### Distance to the site's neighbours and change in volume per atom for a set of point defects in crystals that contain iodine

The table lists the distance to the site's neighbours and change in volume per atom of 6 point defects in crystals that contain iodine, calculated with PET-MAD-S 1.6+D3(BJ) in UPET.

\begin{tabular}{lrrrr}
\hline
crystal & crystal structure & defect & mean distance to neighbours (Å) & change in volume (\%) \\
\hline
BiI & C2/m & 25\% Te & 2.968 & -5.08 \\
AgI & rock salt & 12.5\% S & 2.608 & -4.53 \\
SbI3 & R-3 & Zn-doped, cell of 32 atoms & 2.847 & -1.60 \\
LiCu3I4 & P-43m & Br-doped, cell of 32 atoms & 2.490 & -1.13 \\
SbSeI & Pnma & 25\% Mg & 2.756 & -0.24 \\
HfIN & R-3m & Y-doped, cell of 24 atoms & 2.327 & 1.65 \\
\hline
\end{tabular}

The change in volume per atom ranges from -5.08 % for BiI with 25% Te to 1.65 % for Y-doped HfIN. Crystals with a larger change in volume per atom tend to have a smaller distance to the site's neighbours, though not without exception. Not every pair follows the tendency. Zn-doped SbI3 has the larger change in volume per atom (-1.60 %, compared with -4.53 % for AgI with 12.5% S), yet its distance to the site's neighbours is larger (2.847 Å, compared with 2.608 Å).